In this example we computed the formation energy, maximum zone-centre phonon frequency without LO shift and minimum optical phonon frequency of 8 crystals that contain beryllium. Every calculation used PET-OMat-S and was run in UPET.

```
crystal,structure,formation energy (eV/atom),"max. phonon at Γ, no LO shift (cm⁻¹)",min. optical phonon at Γ (cm⁻¹)
Be4CuAs3,P-6m2,0.37,439.59,-186.5
BePbS2,I4/mcm,-0.57,477.21,-57.9
ZnBe3Se3S,R3m,-0.80,553.30,105.5
BeHgS2,R3m,-0.45,581.01,61.5
ZnBe2Al2Cu,Pm,0.13,588.10,-143.6
Be3Cd3TeS5,P3m1,-0.60,621.46,16.8
BeAl2C2,P-3m1,0.20,688.28,-191.1
K4BeAsP,R3m,-0.40,814.23,47.7
```

Next we compared the minimum optical phonon frequency with the formation energy. Crystals with a higher minimum optical phonon frequency mostly had a lower formation energy, though not in every case. The trend breaks for BeHgS2 and Be3Cd3TeS5. Although the minimum optical phonon frequency of BeHgS2 is higher (61.5 cm⁻¹, compared with 16.8 cm⁻¹ for Be3Cd3TeS5), the formation energy of BeHgS2 is higher (−0.45 eV/atom, compared with −0.60 eV/atom).

The table showed phonon frequencies, and a few of them were negative. A negative value here was the usual way to write an imaginary frequency, and it meant that this form of the structure was not stable.